## Crystals that contain iron: density and mean nearest-neighbour distance

We calculated the density and mean nearest-neighbour distance of 9 crystals that contain iron. The method was PET-OMAD-S. The program was UPET. The results are collected in the table below. One column is different from the others. The mean atomic mass comes from the formula, not from the calculations.

| crystal | structure | density (g/cm³) | mean nearest-neighbour distance (Å) | mean atomic mass (u) |
|---|---|---|---|---|
| Y2FeCo3B4 | C222 | 6.543 | 2.151 | 45.4 |
| LaFe4P12 | Im-3 | 5.232 | 2.270 | 43.2 |
| FeCoAs2 | Pmn2_1 | 8.519 | 2.290 | 66.2 |
| FeSe2 | Pnnm | 7.449 | 2.327 | 71.3 |
| NbFeAs | half-Heusler | 8.245 | 2.446 | 74.6 |
| HfFeSe | half-Heusler | 10.938 | 2.490 | 104.4 |
| TiFe | CsCl type | 6.942 | 2.526 | 51.9 |
| NbFeSb | half-Heusler | 8.783 | 2.551 | 90.2 |
| NbFeBi | half-Heusler | 10.962 | 2.601 | 119.2 |

Let us start with the mean nearest-neighbour distance. NbFeBi has the largest mean nearest-neighbour distance in the table, at 2.601 Å. Y2FeCo3B4 has the smallest, at 2.151 Å. There is a tendency in the table. Crystals with a higher mean atomic mass generally show a larger mean nearest-neighbour distance. It holds for most crystals, but not necessarily for all.

Not every crystal follows this trend. Compare FeSe2 with TiFe. FeSe2 has the higher mean atomic mass of the two, 71.3 u against 51.9 u. Yet its mean nearest-neighbour distance is smaller, 2.327 Å against 2.526 Å. Consider NbFeAs 2.446 Å, NbFeSb 2.551 Å, NbFeBi 2.601 Å. From one crystal to the next, one element is replaced by the next heavier one in its group. Each time, the mean nearest-neighbour distance increases.